## Worked example: volume per atom, formation energy and maximum atomic spin moment of crystals that contain oxygen

In this example, 6 crystals that contain oxygen are compared. Their volume per atom, formation energy and maximum atomic spin moment were calculated with PBE+U, using VASP. The column of mean atomic mass was not produced by the calculations. It is simply worked out from the formula.

| crystal | volume per atom (Å³) | mean atomic mass (u) | formation energy (eV/atom) | max. spin moment of an atom (μB) |
|---|---|---|---|---|
| Ti2Ni2O7 (C2/m) | 12.10 | 29.56 | −2.15 | 2.12 |
| Li3Mn2AgO6 (C2/m) | 9.78 | 27.88 | −1.85 | 3.34 |
| FeRh2O4 (I4_1/amd) | 11.65 | 46.52 | −1.25 | 3.71 |
| VMnO3F (Cmcm) | 11.45 | 28.81 | −2.38 | 3.86 |
| Ca3CrFeO6 (R-3c) | 12.04 | 29.46 | −2.75 | 4.19 |
| Mn2Ag2Si2O7 (Ama2) | 14.03 | 37.98 | −2.17 | 4.59 |

A larger volume per atom mostly goes with a higher mean atomic mass in this table, but not in every case. The trend does not hold everywhere. Compared with FeRh2O4, Ti2Ni2O7 has a larger volume per atom (12.10 Å³ against 11.65 Å³), but its mean atomic mass is lower (29.56 u against 46.52 u). Of all crystals in the table, Mn2Ag2Si2O7 has the largest volume per atom, 14.03 Å³, while Li3Mn2AgO6 has the smallest volume per atom, 9.78 Å³.